# Films with (100) faces compared by electron affinity, minimum direct gap and ionisation energy

Each row is one of 10 films with (100) faces, with its calculated electron affinity, minimum direct gap and ionisation energy. The method was HSE06@PBE, and the program was GPAW 26.7.0. The geometries come from an earlier relaxation with LDA.

\begin{tabular}{lrrrrr}
\hline
crystal & crystal structure & film & electron affinity (eV) & minimum direct gap (eV) & ionisation energy (eV) \\
\hline
Ga2InAs3(100) & Imm2 & 8.1 Å & 3.635 & 1.8 & 5.263 \\
In3AsP2(100) & Imm2 & 8.3 Å & 3.627 & 1.8 & 5.466 \\
GaTlSe2(100) & I4/mcm & 11.7 Å & 4.807 & 1.0 & 5.851 \\
ZrO2(100) & P4\_2/nmc & 8.9 Å & 1.311 & 4.9 & 6.226 \\
Cd2SeS(100) & Pmn2\_1 & 6.3 Å & 3.692 & 2.8 & 6.500 \\
Li3AlGa2O6(100) & C2/m & 8.6 Å & 2.636 & 3.9 & 6.501 \\
B3PN2(100) & Imm2 & 8.3 Å & 3.859 & 3.0 & 6.583 \\
SiO2(100) & P4\_12\_12 & 7.4 Å & 1.692 & 7.5 & 9.210 \\
RbGaF4(100) & I-4m2 & 3.7 Å & 2.661 & 6.9 & 9.456 \\
GeO2(100) & rutile & 6.6 Å & 5.654 & 4.3 & 9.820 \\
\hline
\end{tabular}

The highest ionisation energy belongs to GeO2(100) (9.820 eV), and the lowest ionisation energy to Ga2InAs3(100) (5.263 eV). Ionisation energy and minimum direct gap go together, as a rule. A higher ionisation energy mostly comes with a larger minimum direct gap. Exceptions exist. Take B3PN2(100): its ionisation energy, 6.583 eV, is higher than that of ZrO2(100), 6.226 eV. Yet its minimum direct gap, 3.0 eV, is smaller than that of ZrO2(100), 4.9 eV.